For 14 crystals of space group P-3m1, the density and volume per atom were calculated with rigid-ion Morse, using LAMMPS. The results are given in the following table. The mean atomic mass requires no calculation of the kind described here. It is fixed by the formula.

```
crystal,density (g/cm³),mean atomic mass (u),volume per atom (Å³)
BaSr2MgGe2O8,5.013,43.58,14.4
Li2ZnO2,4.331,22.25,8.5
ScAlCu2O4,4.818,32.88,11.3
Ca3ZrTi2O9,4.076,30.08,12.3
Ca5ZnO6,3.898,30.15,12.8
BaSr2O3,5.486,60.09,18.2
Mg2SnO4,4.420,33.05,12.4
Ba2SrZr3O9,5.896,52.00,14.6
Ca2SiO4,3.106,24.61,13.2
SiGeO4,2.412,27.45,18.9
Gd2O3,8.097,72.50,14.9
Mg3ZnO4,3.764,25.29,11.2
Ca2Li2Mg2O5,3.159,20.24,10.6
Sr3ZrSn2O9,5.915,49.03,13.8
```

Among these crystals the volume per atom is largest for SiGeO4 (18.9 Å³) and smallest for Li2ZnO2 (8.5 Å³). The data show that a larger volume per atom is usually found alongside a higher mean atomic mass. Sr3ZrSn2O9 and SiGeO4 do not follow the tendency. The mean atomic mass is 49.03 u for Sr3ZrSn2O9 and 27.45 u for SiGeO4, so higher for Sr3ZrSn2O9, while the volume per atom of Sr3ZrSn2O9 (13.8 Å³) is smaller than that of SiGeO4 (18.9 Å³).